### Computed density and band gap for a set of crystals of space group P-3m1 that contain fluorine

The table lists the density and band gap of 10 crystals of space group P-3m1 that contain fluorine. We calculate all values with PBEsol in VASP 6.6.1.

| crystal | density (g/cm³) | band gap (eV) |
|---|---|---|
| Ag8OF3 | 9.129 | 0.0 |
| Gd2CF2 | 8.011 | 0.6 |
| K2PtF6 | 4.827 | 2.5 |
| Cs2PtF6 | 5.765 | 2.6 |
| Cs3Cd2PbF9 | 5.774 | 3.1 |
| BaZn2F6 | 5.149 | 3.6 |
| AlIn2F9 | 3.796 | 4.4 |
| Al2InF9 | 3.461 | 5.4 |
| Cs2SnF6 | 4.840 | 5.6 |
| Al2GaF9 | 3.312 | 6.2 |

With 6.2 eV, Al2GaF9 reaches the largest band gap of the set. Ag8OF3 marks the other end with 0.0 eV. A higher density mostly goes with a smaller band gap in this set.

Cs3Cd2PbF9 and K2PtF6 illustrate a departure: the density is 5.774 g/cm³ for Cs3Cd2PbF9 and 4.827 g/cm³ for K2PtF6, but the band gap of Cs3Cd2PbF9 (3.1 eV) is larger than that of K2PtF6 (2.5 eV). The trend also fails for Cs2SnF6 relative to AlIn2F9. For Cs2SnF6 we obtain a density of 4.840 g/cm³ and a band gap of 5.6 eV, and for AlIn2F9 the values are 3.796 g/cm³ and 4.4 eV. Thus Cs2SnF6 has the higher density but the larger band gap. We split the table into the 3 crystals that contain aluminium and the others. Their mean band gap is 5.3 eV and 2.6 eV, respectively.

PBEsol usually underestimates band gaps relative to measurement.